Here we look at 10 point defects in crystals that contain indium. For each one, the table gives the distance to the site's neighbours and change in volume per atom, calculated with GFN1-xTB using tblite.

```
crystal      crystal structure                                            defect  mean distance to neighbours (Å)  change in volume (%)
Ga2In3As5                I-4m2                                            20% Te                            2.880                  7.11
Ga2InAsP2                 P3m1                        Se-doped, cell of 24 atoms                            2.606                  2.65
In5As2P3                    Cm                                          11.1% Sn                            2.771                  2.32
Ga3InAs4                 P-43m                        Cd-doped, cell of 32 atoms                            2.670                  1.35
Al4In3As3P4                R3m                        Se-doped, cell of 42 atoms                            2.485                  0.73
Al2GaIn2P5                 R3m                        Sb-doped, cell of 30 atoms                            2.628                  0.54
In4As3P                  P-42m  8.33% S, +1.6% biaxial strain in the (001) plane                            2.622                  0.21
GaIn2P3                   P3m1                        Mg-doped, cell of 24 atoms                            2.470                 -1.08
InP                zinc blende                         Y-doped, cell of 32 atoms                            2.532                 -2.44
In2AsP                    P3m1                                            25% Ge                            2.470                 -4.93
```

There is a tendency here: a larger change in volume per atom usually goes along with a larger distance to the site's neighbours. Here is one case that does not fit: the change in volume per atom is 2.65 % for Se-doped Ga2InAsP2 and 1.35 % for Cd-doped Ga3InAs4, while the distance to the site's neighbours is 2.606 Å for Se-doped Ga2InAsP2 and 2.670 Å for Cd-doped Ga3InAs4, so Se-doped Ga2InAsP2 has the smaller distance to the site's neighbours of the two.